Elastic constant C12 and shear modulus for a set of crystals that contain ruthenium

Calculated values of elastic constant C12 and shear modulus are reported here for 11 crystals that contain ruthenium. All calculations used SevenNet-0 as implemented in SevenNet 0.13.0.

| crystal | structure | C12 (GPa) | shear modulus (GPa) |
|---|---|---|---|
| YVRu2 | P4/mmm | 149 | 33 |
| GaRu3 | Cu3Au type | 244 | 17 |
| Au4Ru | R-3m | 134 | 24 |
| Ni3RuSi2 | P-3m1 | 233 | 25 |
| Ta4CoRu | P4/mmm | 167 | 15 |
| Ru6Si2B | P-62m | 199 | 17 |
| CoRuBi2O6 | P4/mmm | 124 | 17 |
| Co3Ru3WMo | P-6m2 | 239 | 41 |
| TaMnAlRu | F-43m | 172 | 57 |
| Al2RuMo5 | P-4m2 | 178 | 76 |
| Al4AgPtRu2 | R-3m | 151 | 34 |

GaRu3 has the highest elastic constant C12, at 244 GPa. CoRuBi2O6 has the lowest, at 124 GPa. Within this set, elastic constant C12 does not follow shear modulus in any clear way.